## Calculated minimum direct gaps for crystals of space group R-3m

We look at 6 crystals of space group R-3m. Their minimum direct gaps were calculated with rVV10. The code was VASP. The crystal structures were relaxed beforehand with PBEsol. Unlike the other columns, the mean atomic mass is not computed. The formula gives it.

| crystal | minimum direct gap (eV) | mean atomic mass (u) |
|---|---|---|
| BaPbS2 | 1.7 | 102.2 |
| CsAsF6 | 5.1 | 40.2 |
| Sc3InN4 | 1.6 | 38.2 |
| AlCuO2 | 2.6 | 30.6 |
| MgS2 | 1.1 | 29.5 |
| Sc3AlN4 | 1.5 | 27.2 |

- The minimum direct gap ranges from 1.1 eV for MgS2 to 5.1 eV for CsAsF6.
- Sort the crystals by minimum direct gap. The mean atomic mass then mostly rises along the list. So a larger minimum direct gap tends to go with a higher mean atomic mass.
- Compare CsAsF6 with BaPbS2. CsAsF6 has the larger minimum direct gap: 5.1 eV against 1.7 eV. Its mean atomic mass is lower, though: 40.2 u against 102.2 u.